The basal-plane Drude plasma energy, formation energy and c-axis product of resistivity and mean free path given here for 11 crystals of space group P-3m1 are calculated values (PBEsol, VASP).

| crystal | basal-plane Drude plasma energy (eV) | formation energy (eV/atom) | c-axis product of resistivity and mean free path (×10⁻¹⁶ Ω m²) |
|---|---|---|---|
| Zr3C2 | 3.8 | -0.80 | 35.33 |
| TaVC2 | 4.0 | -0.24 | 7.54 |
| Ti2VC2N | 4.6 | -1.17 | 18.93 |
| NaLi5 | 6.2 | 0.03 | 12.96 |
| Al2Ni | 6.3 | -0.31 | 8.83 |
| Pd2Pb3 | 6.0 | -0.14 | 11.66 |
| Zr2HfCN2 | 7.0 | -1.67 | 11.01 |
| HfTa2C3 | 6.2 | -0.82 | 10.97 |
| Zr2CN | 3.7 | -1.32 | 8.07 |
| TiAl2 | 5.8 | -0.15 | 10.01 |
| ScAl3Ni2 | 4.8 | -0.54 | 10.47 |

Of the crystals in the table, NaLi5 has the highest formation energy (0.03 eV/atom) and Zr2HfCN2 the lowest formation energy (-1.67 eV/atom). No clear relation between the basal-plane Drude plasma energy and the formation energy is apparent in this table.